## Band gap and ionisation energy of films that contain oxygen

For 20 films that contain oxygen I give here the band gap and ionisation energy. The values come from my own calculations with PBE, run in CP2K.

| crystal | crystal structure | film | band gap (eV) | ionisation energy (eV) |
|---|---|---|---|---|
| Al2O3(0001) | R-3c | 13.1 Å | 4.849 | 6.64 |
| ZnWO4(001) | P2/c | 10.0 Å | 3.306 | 7.78 |
| HfSiO4(100) | I-4m2 | 7.5 Å | 3.224 | 6.11 |
| NbAlO4(100) | C2/m | 17.5 Å | 3.157 | 7.66 |
| Y2SO2(11-20) | P-3m1 | 3.8 Å | 2.697 | 5.09 |
| La2S2O(010) | Pnma | 8.2 Å | 2.234 | 4.35 |
| TiO2(010) | Pbca | 13.9 Å | 2.211 | 7.74 |
| Hf3Ti2O10(001) | – | 8 Å, Ti at the surface | 2.088 | 6.15 |
| Li3Zn2SbO6(010) | C2/m | 4.6 Å | 2.059 | 5.53 |
| SiO2(110) | C222_1 | 13.1 Å | 2.036 | 6.63 |
| GeO2(100) | rutile | 6.6 Å | 1.990 | 8.37 |
| Li2ZrO3(010) | C2/c | 4.5 Å | 1.786 | 4.81 |
| Mg4ZnO5(001) | Immm | 22.6 Å | 1.742 | 4.76 |
| VInO4(010) | P2/c | 17.2 Å | 1.608 | 6.87 |
| Hf2S3O(001) | P2_1 | 6.6 Å | 1.599 | 5.89 |
| MgGeO3(001) | C2/m | 5.7 Å | 1.545 | 6.71 |
| MgSn2O3(010) | P2_1/m | 6.0 Å | 1.389 | 4.57 |
| HfSnO4(010) | Cmmm | 10.3 Å | 0.958 | 7.02 |
| TaInS2O2(100) | Cmmm | 6.8 Å | 0.751 | 7.40 |
| MgO(001) | Pm-3n | 6.6 Å | 0.245 | 4.11 |

The highest ionisation energy in the table belongs to GeO2(100) (8.37 eV), the lowest to MgO(001) (4.11 eV). In this table the ionisation energy and the band gap show no clear relation.

Taking only the 4 crystals that contain magnesium, I get a mean ionisation energy of 5.04 eV. For the rest the mean is 6.50 eV. A near match in ionisation energy (6.64 eV for Al2O3(0001), 6.71 eV for MgGeO3(001)) does not bring a match in band gap, which is 4.849 eV and 1.545 eV respectively.